## Gap between filled and empty levels, distance to the site's neighbours and change in volume per atom calculated for point defects in crystals that contain silicon

I calculated the gap between filled and empty levels, distance to the site's neighbours and change in volume per atom of 8 point defects in crystals that contain silicon with BEEF-vdW, using VASP, and collected the results in the following table.

| crystal | crystal structure | defect | gap between filled and empty levels (eV) | mean distance to neighbours (Å) | change in volume (%) |
|---|---|---|---|---|---|
| Mg8SiGe3 | Pm-3m | P-doped, cell of 24 atoms | 0.0 | 2.79 | -1.45 |
| Si3N4 | P6_3/m | Cr-doped, cell of 28 atoms | 0.9 | 1.85 | 1.78 |
| WSi2 | P6_222 | 5.56% S | 0.0 | 2.66 | 0.89 |
| SiGe5 | C2/m | Ga-doped, cell of 24 atoms | 0.0 | 2.47 | 0.25 |
| Ba3SiO5 | I4/mcm | S-doped, cell of 36 atoms | 3.7 | 2.12 | 4.41 |
| ZnSiO3 | R-3 | B-doped, cell of 40 atoms | 0.0 | 2.08 | 0.05 |
| SiO2 | P3_221 | Pd-doped, cell of 54 atoms | 0.6 | 1.94 | 1.78 |
| Y2Si2O7 | C2/m | Hf-doped, cell of 33 atoms | 0.2 | 2.19 | -1.65 |

Crystals with a larger gap between filled and empty levels tended to have a larger change in volume per atom as well. The trend was broken by Hf-doped Y2Si2O7 and WSi2 with 5.56% S: although the gap between filled and empty levels of Hf-doped Y2Si2O7 (0.2 eV) was larger than that of WSi2 with 5.56% S (0.0 eV), its change in volume per atom (-1.65 %) was smaller than that of WSi2 with 5.56% S (0.89 %).